### Volumes per atom of crystals of two elements

For 14 crystals of two elements, the volumes per atom given here were calculated with PBE, using the unnamed plane-wave code. The mean atomic mass in the table is not a result of the calculations but follows directly from the chemical formula.

| crystal | volume per atom (Å³) | mean atomic mass (u) |
|---|---|---|
| Sb5P2 (P2/m) | 26.79 | 95.82 |
| ZrB (rock salt) | 14.76 | 51.02 |
| NbC2 (I4/mmm) | 14.33 | 38.98 |
| Pt3Se2 (P4/mmm) | 22.83 | 148.64 |
| Sr3B2 (P6/mmm) | 28.38 | 56.90 |
| CaSe (P-3m1) | 26.70 | 59.52 |
| AuOs3 (P6/mmm) | 22.41 | 191.91 |
| NbC (rock salt) | 11.28 | 52.46 |
| CeO2 (fluorite) | 13.60 | 57.37 |
| WPb (rock salt) | 22.83 | 195.52 |
| Ga2S (P-6m2) | 22.29 | 57.17 |
| Ge4P3 (Pm-3m) | 19.65 | 54.78 |
| ZrO2 (I4_1/amd) | 14.57 | 41.07 |
| LuH4 (Im-3m) | 10.83 | 35.80 |

For most pairs of crystals in the table, the one with the larger volume per atom also has the higher mean atomic mass. One departure from this pattern concerns Sr3B2 and AuOs3. The volume per atom of Sr3B2 is larger (28.38 Å³ against 22.41 Å³), while its mean atomic mass is lower (56.90 u against 191.91 u).